Below are 10 crystals of space group Pm-3m that contain carbon with their shear modulus and lattice parameter a, as calculated in MACE 0.3.16 with MACE-MPA-0.

| crystal | shear modulus (GPa) | a (Å) |
|---|---|---|
| Cr4CN3 | 101.40 | 4.0337 |
| Ti3TaC4 | 220.00 | 4.3694 |
| Zr3TaC4 | 206.85 | 4.6532 |
| CaNi3C | 40.62 | 3.9541 |
| TaNb3C4 | 188.66 | 4.4964 |
| Hf3TaC4 | 223.27 | 4.5990 |
| Hf4C3N | 216.16 | 4.6078 |
| Hf3TiC4 | 197.47 | 4.5953 |
| Co3HgC | 81.72 | 3.8441 |
| Sc3InC | 82.75 | 4.5408 |

There is a rough trend that the shear modulus is higher where the lattice parameter a is larger. Hf3TiC4 and Ti3TaC4 do not follow this. The lattice parameter a of Hf3TiC4 is larger (4.5953 Å versus 4.3694 Å), but its shear modulus of 197.47 GPa is lower than the 220.00 GPa of Ti3TaC4. The highest shear modulus in the table belongs to Hf3TaC4 (223.27 GPa), the lowest shear modulus to CaNi3C (40.62 GPa).